**Band gaps for a set of crystals of space group Cmmm**

Using PBE0 in the unnamed code, we obtained the band gaps of 8 crystals of space group Cmmm. The table shows them. We used structures relaxed with PBE. The mean atomic mass is not a calculated result. It follows from the formula.

| crystal | mean atomic mass (u) | band gap (eV) |
|---|---|---|
| Sc2TaNbO8 | 41 | 4.50 |
| Zr2HfSiO8 | 43 | 4.85 |
| TiSiO4 | 23 | 3.41 |
| ZrSiO4 | 31 | 3.79 |
| TiGeO4 | 31 | 3.55 |
| ZrTi3O8 | 30 | 4.20 |
| ScTaO4 | 48 | 4.89 |
| Zr2TiSiO8 | 32 | 4.01 |

The band gap is largest for ScTaO4, at 4.89 eV, and smallest for TiSiO4, at 3.41 eV. Mean atomic mass and band gap mostly rise together. A higher mean atomic mass usually comes with a larger band gap. Compare ZrSiO4 with ZrTi3O8. The mean atomic mass of ZrSiO4 is higher, at 31 u against 30 u. But its band gap is smaller, at 3.79 eV against 4.20 eV. For the 4 crystals that contain titanium, the band gap averages 3.79 eV. The remaining crystals average 4.51 eV.